Computed density, lattice parameter a and band gap for crystals of space group Fm-3m that contain oxygen

Listed below are 15 crystals of space group Fm-3m that contain oxygen together with their density, lattice parameter a and band gap, as calculated with PBE using SIESTA.

| crystal | density (g/cm³) | a (Å) | band gap (eV) |
|---|---|---|---|
| Sr2HfGeO6 | 6.780 | 7.9985 | 3.91 |
| Ba2ZrSnO6 | 6.437 | 8.4302 | 3.39 |
| Sr2MgWO6 | 6.232 | 7.9945 | 2.78 |
| TaAlGe2O6 | 6.438 | 7.7386 | 1.95 |
| SrTi2SnO6 | 5.398 | 7.8825 | 1.51 |
| BaTi2SnO6 | 5.872 | 7.9712 | 1.49 |
| CaTi2SnO6 | 4.848 | 7.8312 | 1.48 |
| Ti2SnPbO6 | 6.937 | 7.9139 | 1.30 |
| Ba2TiPbO6 | 7.026 | 8.3946 | 0.92 |
| Ca2TiTaO6 | 5.420 | 7.9173 | 0.00 |
| Sr2TiTaO6 | 6.459 | 8.0116 | 0.00 |
| Ca2TiReO6 | 5.673 | 7.8313 | 0.00 |
| Sr2CuWO6 | 6.699 | 8.0116 | 0.00 |
| K2NbBiO6 | 5.472 | 8.3296 | 0.00 |
| TiTaPb2O6 | 9.338 | 8.0713 | 0.00 |

Knowing the lattice parameter a of a crystal in this table gives no clear indication of its band gap. When one element is exchanged for the next member further down its group, as in CaTi2SnO6 1.48 eV, SrTi2SnO6 1.51 eV, BaTi2SnO6 1.49 eV, the band gap changes direction along the way. Although the lattice parameter a of Sr2HfGeO6 (7.9985 Å) is close to that of Sr2CuWO6 (8.0116 Å), their band gap differs clearly: 3.91 eV against 0.00 eV. The 9 crystals that contain titanium have a mean band gap of 0.74 eV, while the others average 2.00 eV.

Volumes from PBE usually exceed measured ones slightly, which makes the densities slightly too low.